We calculated the density, formation energy and volume per atom of 12 crystals that contain hafnium with PBE, using the unnamed code, and list them in the table. Unlike the other columns, the mean atomic mass is not calculated but taken from the chemical formula.

| crystal | structure | density (g/cm³) | formation energy (eV/atom) | volume per atom (Å³) | mean atomic mass (u) |
|---|---|---|---|---|---|
| Zr2HfTiS8 | P-4m2 | 4.566 | -1.2277 | 20.16 | 55.44 |
| Hf2SiC | Pmmn | 10.431 | -0.6526 | 15.80 | 99.27 |
| ZrHf3N2 | Immm | 11.518 | -1.2067 | 15.73 | 109.12 |
| Sr2HfRuO6 | P4/mmm | 6.895 | -2.5173 | 13.27 | 55.08 |
| Ca2HfRuO6 | C2/m | 6.089 | -2.5349 | 12.43 | 45.57 |
| HfV2MoO8 | P2 | 5.649 | -2.4153 | 12.35 | 42.03 |
| ZrHf3N4 | Imm2 | 11.941 | -1.6474 | 11.87 | 85.34 |
| ZrHf2SiO8 | Pmmm | 7.079 | -3.0306 | 11.81 | 50.36 |
| HfNbCN | R3m | 10.636 | -1.1068 | 11.61 | 74.35 |
| Zr2HfTaNb2N6 | P3m1 | 9.880 | -1.3256 | 11.37 | 67.65 |
| HfSiGeSnO8 | Cmm2 | 6.758 | -2.1913 | 10.77 | 43.83 |
| HfGe3O8 | I4/mmm | 7.330 | -1.4687 | 9.90 | 43.70 |

The formation energy ranges from -3.0306 eV/atom for ZrHf2SiO8 up to -0.6526 eV/atom for Hf2SiC. On the whole, the formation energy is higher where the mean atomic mass is higher, although the rule is not strict. Sr2HfRuO6 and HfGe3O8 provide a counterexample. The mean atomic mass of Sr2HfRuO6 is higher (55.08 u against 43.70 u), but the formation energy of Sr2HfRuO6 is lower (-2.5173 eV/atom against -1.4687 eV/atom). Zr2HfTiS8 and Sr2HfRuO6 have nearly the same mean atomic mass, 55.44 u and 55.08 u, but clearly different formation energies, -1.2277 eV/atom and -2.5173 eV/atom.